In the table below, 10 crystals that contain chromium are listed together with their density of states near the Fermi level, degree of spin polarisation near the Fermi level and net spin moment per atom, which were calculated with r2SCAN+rVV10 using VASP. The structures used here were obtained beforehand by relaxation with r2SCAN.

<table>
<tr><th>crystal</th><th>structure</th><th>DOS within 0.2 eV of the Fermi level (states/eV per atom)</th><th>degree of spin polarisation (%)</th><th>net moment per atom (μB)</th></tr>
<tr><td>Sr2CrPbO6</td><td>Fm-3m</td><td>0.48</td><td>100.0</td><td>0.200</td></tr>
<tr><td>Sr2CrSnO6</td><td>Fm-3m</td><td>0.43</td><td>100.0</td><td>0.200</td></tr>
<tr><td>Sr2CrGeO6</td><td>Fm-3m</td><td>0.36</td><td>100.0</td><td>0.200</td></tr>
<tr><td>Sr2HfCrO6</td><td>Fm-3m</td><td>0.40</td><td>100.0</td><td>0.200</td></tr>
<tr><td>TaCrWN3</td><td>P3m1</td><td>0.42</td><td>13.8</td><td>0.352</td></tr>
<tr><td>HfTiCrN3</td><td>Imm2</td><td>0.30</td><td>25.4</td><td>0.379</td></tr>
<tr><td>La2CrNiO6</td><td>Fm-3m</td><td>0.64</td><td>100.0</td><td>0.400</td></tr>
<tr><td>Hf3Cr3C4</td><td>P3m1</td><td>0.20</td><td>11.9</td><td>0.669</td></tr>
<tr><td>ZrCr2CN2</td><td>I4mm</td><td>0.39</td><td>65.4</td><td>0.886</td></tr>
<tr><td>CrNiPdPt</td><td>P2/m</td><td>1.11</td><td>23.3</td><td>1.112</td></tr>
</table>

Averaged over the 5 crystals that contain oxygen, the degree of spin polarisation near the Fermi level is 100.0 %, and averaged over the others, 28.0 %. For most entries, a larger net spin moment per atom is accompanied by a lower degree of spin polarisation near the Fermi level. ZrCr2CN2 and TaCrWN3 run against this tendency. Although ZrCr2CN2 has the larger net spin moment per atom (0.886 μB, compared with 0.352 μB for TaCrWN3), its degree of spin polarisation near the Fermi level of 65.4 % is higher than the 13.8 % of TaCrWN3.